## Calculated density, formation energy and mean nearest-neighbour distance of crystals of space group P-6m2 that contain sulfur

Calculations with PBE+D3(BJ) in VASP 6.6.1 provided the density, formation energy and mean nearest-neighbour distance of 11 crystals of space group P-6m2 that contain sulfur, which are listed in the table below.

| crystal | density (g/cm³) | formation energy (eV/atom) | mean nearest-neighbour distance (Å) |
|---|---|---|---|
| PtMo3S8 | 5.83 | -0.69 | 2.410 |
| V3WSe4S4 | 5.99 | -0.83 | 2.411 |
| Ti3ReS8 | 4.52 | -1.05 | 2.412 |
| W2MoSnS8 | 6.30 | -0.70 | 2.449 |
| TaNb3S8 | 5.27 | -1.16 | 2.466 |
| HfMoS4 | 5.81 | -1.17 | 2.474 |
| ZrMoS4 | 4.52 | -1.15 | 2.484 |
| Hf3ReS8 | 6.67 | -1.18 | 2.508 |
| NbSn3S8 | 4.67 | -0.45 | 2.579 |
| Zr2SeS3 | 4.44 | -1.41 | 2.595 |
| TaWTe2S2 | 8.95 | -0.61 | 2.601 |

Knowing the mean nearest-neighbour distance of a crystal in this table gives no clear indication of its formation energy. Although the mean nearest-neighbour distance of Zr2SeS3 (2.595 Å) is close to that of TaWTe2S2 (2.601 Å), their formation energy differs clearly: -1.41 eV/atom against -0.61 eV/atom. Among these crystals, TaWTe2S2 has the largest mean nearest-neighbour distance, at 2.601 Å, and PtMo3S8 the smallest, at 2.410 Å.